**Crystals that contain iridium: formation energy and density of states at the Fermi level**

For 6 crystals that contain iridium, the following table gives the formation energy and density of states at the Fermi level as calculated with LDA in Quantum ESPRESSO. The mean atomic mass is not a result of the calculations. It follows directly from the formula.

| crystal | formation energy (eV/atom) | DOS at the Fermi level (states/eV per atom) | mean atomic mass (u) |
|---|---|---|---|
| IrSe2 (CdI2 type) | −0.288 | 0.57 | 117 |
| IrW (P4/nmm) | −0.101 | 0.63 | 188 |
| NiIrSi (half-Heusler) | −0.014 | 0.72 | 93 |
| Ag2PtIr3 (P4mm) | 0.079 | 0.75 | 165 |
| IrTe2 (CdI2 type) | −0.189 | 0.60 | 149 |
| IrS2 (CdI2 type) | −0.487 | 0.45 | 85 |

Looking down the density of states at the Fermi level column, the largest value belongs to Ag2PtIr3 (0.75 states/eV per atom) and the smallest to IrS2 (0.45 states/eV per atom). Every crystal holds the same place whether we order the table by formation energy or by density of states at the Fermi level. With only one element changing down its group, the density of states at the Fermi level climbs steadily: IrS2 0.45 states/eV per atom, IrSe2 0.57 states/eV per atom, IrTe2 0.60 states/eV per atom.